### Table of maximum shift of a host atom, outward shift of the neighbours and defect formation energy for tantalum vacancies

These are my SevenNet-l3i5 results from SevenNet for 12 tantalum vacancies, listing the maximum shift of a host atom, outward shift of the neighbours and defect formation energy of each.

| crystal | crystal structure | defect | max. shift of a host atom (Å) | mean outward shift of neighbours (Å) | defect formation energy (eV) |
|---|---|---|---|---|---|
| TaNb2SiC4 | P3m1 | Ta vacancy, cell of 31 atoms | 0.291 | 0.079 | 4.117 |
| TaNbAl2O8 | Pnc2 | Ta vacancy, cell of 47 atoms | 0.240 | 0.152 | 17.421 |
| TaS2 | – | Ta vacancy, sheet, cell of 35 atoms | 0.176 | 0.158 | 4.525 |
| TaWC2 | Pmm2 | Ta vacancy, cell of 31 atoms | 0.172 | 0.106 | 3.953 |
| TaWCN | Pmm2 | Ta vacancy, cell of 31 atoms | 0.171 | 0.069 | 2.448 |
| Ta4Ru3W | I4/mmm | Ta vacancy, cell of 31 atoms | 0.155 | −0.089 | 1.719 |
| Ta3Sb | Pm-3n | Ta vacancy, cell of 31 atoms | 0.145 | −0.007 | 0.832 |
| TaWMo2N4 | P3m1 | Ta vacancy, cell of 31 atoms | 0.134 | 0.052 | 0.834 |
| TaNbW2 | P2/m | Ta vacancy, cell of 31 atoms | 0.131 | −0.107 | 2.653 |
| TaWMoP3 | P3m1 | Ta vacancy, cell of 23 atoms | 0.119 | −0.043 | 2.614 |
| Ta2C | CdI2 type | Ta vacancy, cell of 26 atoms | 0.085 | 0.084 | 3.559 |
| TiTaB4 | P6/mmm | Ta vacancy, cell of 23 atoms | 0.030 | −0.025 | 2.659 |

The defect formation energy and the outward shift of the neighbours follow each other fairly well: a higher defect formation energy mostly means a larger outward shift of the neighbours, with some exceptions. One case that doesn't fit is the Ta vacancy in TaNbW2 compared with the Ta vacancy in Ta3Sb. The defect formation energy of the Ta vacancy in TaNbW2 is 2.653 eV and that of the Ta vacancy in Ta3Sb is 0.832 eV, but the outward shift of the neighbours of the Ta vacancy in TaNbW2 (−0.107 Å) is smaller than the −0.007 Å of the Ta vacancy in Ta3Sb. The 3 crystals that contain niobium have a mean defect formation energy of 8.064 eV, the others one of 2.571 eV. Each defect is neutral, and its energy assumes atoms are exchanged with the pure elements.